### Crystals of space group Pmm2: Fermi velocity and density of states near the Fermi level

Below are Fermi velocity and density of states near the Fermi level of 12 crystals of space group Pmm2. None of the values is measured. They were computed in FLEUR with PBE. Structure relaxation used a different method: LDA. The formula determines the mean atomic mass. No calculation was involved.

| crystal | mean atomic mass (u) | mean Fermi velocity (×10⁵ m/s) | DOS within 0.2 eV of the Fermi level (states/eV per atom) |
|---|---|---|---|
| La2ScHf | 125 | 2.0 | 1.590 |
| In3Sb | 117 | 7.9 | 0.463 |
| La2ScV | 93 | 2.3 | 1.196 |
| La2ScTi | 93 | 1.7 | 1.519 |
| Ru2SbS | 89 | 3.6 | 0.531 |
| GaNiPd2 | 85 | 2.8 | 0.717 |
| ZnNiPd2 | 84 | 2.7 | 0.935 |
| Ru2AsS | 77 | 3.7 | 0.501 |
| Co3Pd | 71 | 3.2 | 0.769 |
| Ni3Pd | 71 | 1.8 | 1.905 |
| Mn3Pd | 68 | 2.3 | 1.249 |
| Ru2PS | 66 | 3.3 | 0.573 |

The Fermi velocity and the density of states near the Fermi level tend to move in opposite directions. Crystals with a higher Fermi velocity mostly have a lower density of states near the Fermi level. Not every pair fits. For La2ScHf, the Fermi velocity is 2.0 ×10⁵ m/s, higher than the 1.7 ×10⁵ m/s of La2ScTi. Its density of states near the Fermi level of 1.590 states/eV per atom is higher than the 1.519 states/eV per atom of La2ScTi.